Calculated density and mean nearest-neighbour distance for crystals of space group P6_3mc

For 8 crystals of space group P6_3mc, the density and mean nearest-neighbour distance were calculated with PBE using the unnamed plane-wave code, and the table gives the results. Of the quantities shown, the mean atomic mass is the one set by the formula alone.

| crystal | density (g/cm³) | mean atomic mass (u) | mean nearest-neighbour distance (Å) |
|---|---|---|---|
| ErNbInC | 8.7 | 97 | 2.48 |
| HgS | 7.2 | 116 | 2.59 |
| La7Rh3 | 7.2 | 128 | 2.91 |
| TiNbInC | 7.2 | 67 | 2.37 |
| La7Ni3 | 6.6 | 115 | 2.88 |
| CuO | 5.7 | 40 | 1.95 |
| MgZn3Te4 | 4.9 | 91 | 2.70 |
| La4MgS6O | 4.8 | 66 | 2.56 |

The mean atomic mass and the mean nearest-neighbour distance mostly rise together across the table. ErNbInC and MgZn3Te4 run against this tendency: ErNbInC has the higher mean atomic mass (97 u against 91 u), yet its mean nearest-neighbour distance is smaller, 2.48 Å against 2.70 Å. La7Rh3 has the largest mean nearest-neighbour distance, 2.91 Å, while CuO has the smallest, 1.95 Å.